For 11 point defects in crystals that contain zinc, the maximum shift of a host atom, outward shift of the neighbours, maximum gap near the Fermi level and defect formation energy were calculated with PBE in VASP 6.6.1. The results are given below.

```
crystal    crystal structure                                               defect  max. shift of a host atom (Å)  mean outward shift of neighbours (Å)  max. gap near the Fermi level (eV)  defect formation energy (eV)
MgZnCdO3                P3m1                  Zn-on-Mg antisite, cell of 24 atoms                            0.0                                 0.025                                 0.5                         2.837
Cu2ZnSnS4                I-4           Cu vacancy (site 1 of 2), cell of 31 atoms                            0.1                                −0.034                                 0.3                         0.788
Zn2SeS                 P-4m2                   S-on-Se antisite, cell of 32 atoms                            0.1                                −0.088                                 1.5                        −0.208
MgZn3Te4               P-43m                         Mg vacancy, cell of 31 atoms                            0.2                                −0.244                                 1.2                         3.058
MgZnSe2                 P3m1                  Se-on-Zn antisite, cell of 36 atoms                            0.2                                 0.212                                 1.0                         2.931
ZnCdTe2                P-4m2                  Te-on-Cd antisite, cell of 32 atoms                            0.3                                 0.166                                 0.5                         2.216
ZnBeO2                  P3m1  O vacancy (next to 3 Be and 1 Zn), cell of 35 atoms                            0.4                                 0.112                                 1.5                         5.023
ZnCd3SeS3               P3m1            S vacancy (site 3 of 3), cell of 31 atoms                            0.5                                −0.212                                 1.2                         2.754
ZnS              zinc blende                          S vacancy, cell of 31 atoms                            0.5                                −0.244                                 2.2                         1.960
MgZnO2                  R-3m           O vacancy (next to 6 Zn), cell of 31 atoms                            0.5                                −0.076                                 1.4                         4.022
MgZnH4O4                   –     O vacancy (3-fold site), sheet, cell of 19 atoms                            0.9                                −0.907                                 2.6                         3.735
```

Across the table, the O vacancy in MgZnH4O4 is at the top end of the maximum gap near the Fermi level range with 2.6 eV, and the Cu vacancy in Cu2ZnSnS4 is at the bottom end with 0.3 eV. The maximum gap near the Fermi level mostly increases along with the maximum shift of a host atom, with some exceptions. The tendency does not hold for the Te-on-Cd antisite in ZnCdTe2 and the S-on-Se antisite in Zn2SeS. Although the Te-on-Cd antisite in ZnCdTe2 has a larger maximum shift of a host atom (0.3 Å against 0.1 Å), its maximum gap near the Fermi level is smaller (0.5 eV against 1.5 eV). A mean maximum gap near the Fermi level of 0.7 eV is found for the 3 crystals that contain cadmium. The other crystals average 1.5 eV.